### Crystals of space group Cmmm: bulk modulus, minimum optical phonon frequency and formation energy

This table holds calculated bulk modulus, minimum optical phonon frequency and formation energy for 19 crystals of space group Cmmm. The method is SevenNet-0, the program SevenNet 0.13.0.

\begin{tabular}{lrrr}
\hline
crystal & bulk modulus (GPa) & min. optical phonon at Γ (cm⁻¹) & formation energy (eV/atom) \\
\hline
Hf3NbO8 & 229 & -175.79 & -3.186 \\
YNbO4 & 156 & -119.01 & -2.989 \\
HfNbO4 & 207 & 60.96 & -2.963 \\
MgNb2O6 & 161 & -118.75 & -2.599 \\
HfGeO4 & 207 & 133.32 & -2.564 \\
TaNb3O8 & 218 & 63.62 & -2.509 \\
NbAsO4 & 129 & -315.80 & -1.767 \\
Zr3HfN4 & 267 & 81.48 & -1.732 \\
SiSn2CO8 & 90 & -96.52 & -1.323 \\
NbTeO & 76 & -144.49 & -1.262 \\
Zn2PbO4 & 123 & 65.14 & -1.173 \\
Nb4CN3 & 282 & -134.81 & -0.860 \\
Nb5MoN6 & 307 & -136.21 & -0.834 \\
GeSnTe2O2 & 65 & -156.81 & -0.607 \\
Ni3PdSi8 & 138 & -29.42 & -0.338 \\
GaFeCo2 & 171 & 114.47 & -0.163 \\
Fe2CoNi2Pt3 & 161 & 55.20 & -0.110 \\
Zr2VW3 & 209 & 26.86 & -0.008 \\
YIn7N8 & 155 & 96.00 & -0.001 \\
\hline
\end{tabular}

The minimum optical phonon frequency ranges from -315.80 cm⁻¹ for NbAsO4 to 133.32 cm⁻¹ for HfGeO4. Across this table, minimum optical phonon frequency and formation energy are not clearly related.

The mean minimum optical phonon frequency is -113.36 cm⁻¹ among the 9 crystals that contain niobium and 28.97 cm⁻¹ among the rest. YNbO4 and HfNbO4 have nearly the same formation energy, -2.989 eV/atom and -2.963 eV/atom, but clearly different minimum optical phonon frequencies, -119.01 cm⁻¹ and 60.96 cm⁻¹. In this table a negative frequency stands for an imaginary one, which means the structure is not stable in this form. The calculations do not settle whether these crystals can be made, and some of them have never existed outside paper.